For 8 cadmium-doped crystals I give here the substitution energy and distance to the site's neighbours. The values come from my own calculations with PET-OMAD-S, run in UPET 0.3.1.

| crystal | crystal structure | defect | substitution energy (eV) | mean distance to neighbours (Å) |
|---|---|---|---|---|
| Na2CaOF2 | P4/mmm | Cd-doped, cell of 24 atoms | 1.990 | 2.26 |
| Al3Pd2 | P-3m1 | Cd-doped, cell of 30 atoms | 1.199 | 2.67 |
| GaInSb2 | Cm | Cd-doped, cell of 24 atoms | 0.422 | 2.75 |
| BaGa2 | P4/nmm | Cd-doped, cell of 24 atoms | 0.398 | 2.83 |
| In4CuAg | I422 | Cd-doped, cell of 24 atoms | 0.363 | 2.90 |
| PdBi | NiAs type | Cd-doped, cell of 32 atoms | 0.335 | 2.81 |
| Tl2BiSbTe4 | P-1 | Cd-doped, cell of 32 atoms | 0.330 | 3.12 |
| Ti2InN | P6_3/mmc | Cd-doped, cell of 32 atoms | 0.316 | 3.00 |

No crystal here exceeds the substitution energy of Cd-doped Na2CaOF2, which is 1.990 eV, and none falls below that of Cd-doped Ti2InN, which is 0.316 eV. On the whole, the distance to the site's neighbours is smaller where the substitution energy is higher. Compare Cd-doped BaGa2 and Cd-doped PdBi. Although the substitution energy of Cd-doped BaGa2 (0.398 eV) is higher than that of Cd-doped PdBi (0.335 eV), the distance to the site's neighbours of Cd-doped BaGa2 (2.83 Å) is larger than that of Cd-doped PdBi (2.81 Å).

Defect energies in this entry are for neutral defects whose atoms are exchanged with the pure elements.